Below are density and volume per atom for 20 crystals of space group P-4m2 that contain carbon. The values come from LDA calculations run in GPAW. The formula alone gives the mean atomic mass. It is not an output of the calculations.

```
crystal,mean atomic mass (u),density (g/cm³),volume per atom (Å³)
MgScGaC2,32.60,3.891,13.913
WSiC2,58.99,8.556,11.449
NbSiC2,36.25,5.030,11.969
SiSn2C,69.38,5.626,20.477
SiPb2C,113.62,8.201,23.007
ScGaCuC2,40.45,5.275,12.733
SiSnC2,42.70,5.631,12.592
Si3C,24.07,2.787,14.341
Si7C,26.08,2.550,16.983
SiGe2C,46.34,4.802,16.023
SiPbC2,64.83,8.031,13.403
Ge3C,57.48,5.780,16.511
HfSiC2,57.65,7.539,12.698
GeSiC2,31.18,4.729,10.950
ScGaCdC2,50.22,5.589,14.922
TiSiC2,24.99,3.641,11.399
CaScGaC2,35.76,3.748,15.843
Si2GeC,35.20,3.993,14.641
ScZnGaC2,40.82,5.132,13.206
Si5C3,22.06,3.063,11.959
```

Sorting by density brings out a trend. A higher density generally means a higher mean atomic mass. Against the trend, ScGaCuC2 has a higher density than SiGe2C, 5.275 g/cm³ against 4.802 g/cm³, and a mean atomic mass that is lower, 40.45 u against 46.34 u. The heavier atoms of SiGe2C would raise its density, but they take up more room: 16.023 Å³ per atom, versus 12.733 Å³ for ScGaCuC2. Since density is mean atomic mass over volume per atom, this is what makes SiGe2C the less dense crystal. Likewise, HfSiC2 does not follow the rule when set against SiSn2C. Its density is higher (7.539 g/cm³ against 5.626 g/cm³), but its mean atomic mass is lower (57.65 u against 69.38 u). Despite heavier atoms, SiSn2C is the less dense one. Its volume per atom is 20.477 Å³, compared with 12.698 Å³ in HfSiC2, and since density is mean atomic mass divided by volume per atom, that settles it. 8.556 g/cm³ for WSiC2 is the highest density listed. The lowest is 2.550 g/cm³, for Si7C. Down the group the density climbs without a break: SiGe2C 4.802 g/cm³, SiSn2C 5.626 g/cm³, SiPb2C 8.201 g/cm³. With LDA, densities usually come out slightly high, since volumes come out slightly smaller than measured.